**Crystals that contain arsenic: maximum atomic spin moment and band gap on the k-point mesh**

Calculated with r2SCAN in VASP, the maximum atomic spin moment and band gap on the k-point mesh of 18 crystals that contain arsenic are summarized in the following table. Structural relaxation had been carried out beforehand with PBE+U. Zero stands for any gap under 0.1 eV. The column of mean atomic masses follows from the composition alone and required no calculation.

| crystal | mean atomic mass (u) | max. spin moment of an atom (μB) | gap on the k-point mesh (eV) |
|---|---|---|---|
| Mg3NiAs2O9 (C2/m) | 28.36 | 1.73 | 2.67 |
| CsMnAsO4 (Pnma) | 46.68 | 4.49 | 2.11 |
| Cs2MnAs2O7 (Cc) | 48.55 | 4.53 | 1.99 |
| Ba2FeAs2O8 (C2/m) | 46.80 | 3.66 | 1.76 |
| Li2MnAs2O7 (C2/c) | 27.55 | 4.53 | 1.69 |
| RbMn3As5O19 (Cm) | 33.17 | 2.94 | 1.22 |
| MnAs2PO9 (C2/c) | 29.21 | 3.73 | 1.00 |
| CoAgAsO4 (P2_1/c) | 43.67 | 2.66 | 0.84 |
| Mn3As4O6F6 (I-43m) | 35.50 | 4.59 | 0.79 |
| CoSnAs6O18 (P1) | 35.20 | 2.72 | 0.74 |
| Mn2CuAs2O8 (P2_1/c) | 34.71 | 4.51 | 0.62 |
| K2CrAs2O8 (Pba2) | 31.39 | 2.00 | 0.61 |
| FeCoAs2O8 (C2) | 32.72 | 4.10 | 0.61 |
| NiCuAsO4 (P2_1/c) | 37.31 | 1.67 | 0.60 |
| V3As2O8 (P-1) | 33.13 | 2.57 | 0.46 |
| V2AsO5 (I4_1/amd) | 32.10 | 2.28 | 0.00 |
| MnCuAsO4 (Pnma) | 36.77 | 4.55 | 0.00 |
| VFe2As3O12 (Cmm2) | 32.19 | 4.11 | 0.00 |

Mn3As4O6F6 shows the largest maximum atomic spin moment in the set, 4.59 μB, and NiCuAsO4 the smallest, 1.67 μB. The mean atomic mass and the maximum atomic spin moment do not appear to be related in any systematic way here.

FeCoAs2O8 and V3As2O8 have nearly the same mean atomic mass (32.72 u and 33.13 u) but clearly different maximum atomic spin moments (4.10 μB and 2.57 μB). For the 8 entries that contain manganese, the mean maximum atomic spin moment is 4.23 μB, against 2.75 μB for the others.